**Minimum direct gap and effective electron mass of crystals that contain zirconium**

For 11 crystals that contain zirconium, the minimum direct gap and effective electron mass are given in the following table. The values were obtained from calculations with MS2 in VASP. The structures were not relaxed in these calculations. They had already been relaxed with r2SCAN. Unlike the other values, the mean atomic mass is not a calculated result. It is taken from the formula.

| crystal | minimum direct gap (eV) | electron mass (mₑ) | mean atomic mass (u) |
|---|---|---|---|
| ZrTiO4 (P2_12_12) | 3.12 | 4.30 | 34 |
| Zr3Si3N8 (P31c) | 2.45 | 1.62 | 34 |
| ZrHfO4 (P2_12_12) | 4.69 | 1.38 | 56 |
| ZrHfTi2O8 (Pm) | 3.78 | 1.37 | 41 |
| ZrSiO4 (P2_12_12) | 3.54 | 0.99 | 31 |
| ZrHf2GeO8 (C2/m) | 2.69 | 0.62 | 54 |
| SrCaZr2O6 (Cmmm) | 3.70 | 0.54 | 41 |
| LaZrNO2 (Pmma) | 1.49 | 0.51 | 55 |
| BaSrZr2O6 (P4/mmm) | 3.87 | 0.51 | 50 |
| ZrHfSn2O8 (Pm) | 3.29 | 0.46 | 53 |
| Sr2ZrPbO6 (Fm-3m) | 3.07 | 0.38 | 57 |

Of all crystals in the table, ZrHfO4 has the largest minimum direct gap, 4.69 eV, while LaZrNO2 has the smallest minimum direct gap, 1.49 eV. From these values, no clear connection between minimum direct gap and effective electron mass can be drawn.